Computed elastic constant C13 and volume per atom of crystals that contain gallium

This table gives computed elastic constant C13 and volume per atom for 12 crystals that contain gallium. The calculations used r2SCAN+D3(BJ) as implemented in VASP 6.6.1.

| crystal | structure | C13 (GPa) | volume per atom (Å³) |
|---|---|---|---|
| GaN | wurtzite | 102.50 | 11.343 |
| GaInSe2 | R3m | 11.97 | 27.001 |
| Ga2TeSe | P3m1 | 9.72 | 27.380 |
| GaInAs2 | P3m1 | 31.42 | 25.236 |
| AlGaInSb3 | P3m1 | 26.81 | 30.677 |
| Ga2AsP | P-4m2 | 55.34 | 21.206 |
| GaInSe2 | P-6m2 | 11.40 | 27.014 |
| Ga2TeSe | R3m | 9.98 | 27.535 |
| AlGaIn2Sb4 | P3m1 | 24.21 | 31.677 |
| Ga2TeSe | P6_3mc | 8.39 | 27.404 |
| AlGaIn2P4 | P3m1 | 41.37 | 22.675 |
| Al3GaSb2P2 | P-4m2 | 54.20 | 24.171 |

A higher elastic constant C13 usually goes with a smaller volume per atom in this set. An exception appears for AlGaIn2Sb4 and Ga2TeSe (P3m1). Their elastic constants C13 are 24.21 GPa and 9.72 GPa, so the elastic constant C13 of AlGaIn2Sb4 is higher. Their volumes per atom are 31.677 Å³ and 27.380 Å³, so the volume per atom of AlGaIn2Sb4 is larger. The elastic constant C13 spans from 8.39 GPa for Ga2TeSe (P6_3mc) to 102.50 GPa for GaN.